Calculated minimum direct gaps of crystals of space group P-6m2

Below you will find 7 crystals of space group P-6m2, together with their minimum direct gaps. These numbers were calculated using VASP and G0W0@PBE. Before these calculations, the crystal structures were relaxed with a different method, PBE+D3(BJ). Only the mean atomic mass column was not calculated in this way: it is taken from the formula.

```json
[
  {"crystal": "Al2SeS", "minimum direct gap (eV)": 3.28, "mean atomic mass (u)": 41.2},
  {"crystal": "GaAlN2", "minimum direct gap (eV)": 3.07, "mean atomic mass (u)": 31.2},
  {"crystal": "WSeS", "minimum direct gap (eV)": 1.42, "mean atomic mass (u)": 98.3},
  {"crystal": "GaInSeS", "minimum direct gap (eV)": 1.40, "mean atomic mass (u)": 73.9},
  {"crystal": "InS", "minimum direct gap (eV)": 1.39, "mean atomic mass (u)": 73.4},
  {"crystal": "Mo2Se3S", "minimum direct gap (eV)": 1.28, "mean atomic mass (u)": 76.8},
  {"crystal": "InTe", "minimum direct gap (eV)": 0.70, "mean atomic mass (u)": 121.2}
]
```

Of the crystals in the table, Al2SeS has the largest minimum direct gap, at 3.28 eV, and InTe has the smallest, at 0.70 eV. Broadly speaking, where the minimum direct gap is larger, the mean atomic mass is lower.

Compared with InS, WSeS has the larger minimum direct gap (1.42 eV against 1.39 eV), yet its mean atomic mass of 98.3 u is higher than the 73.4 u of InS. Among the crystals in the table, 3 contain indium. Their mean minimum direct gap is 1.16 eV, whereas the mean for the others is 2.26 eV.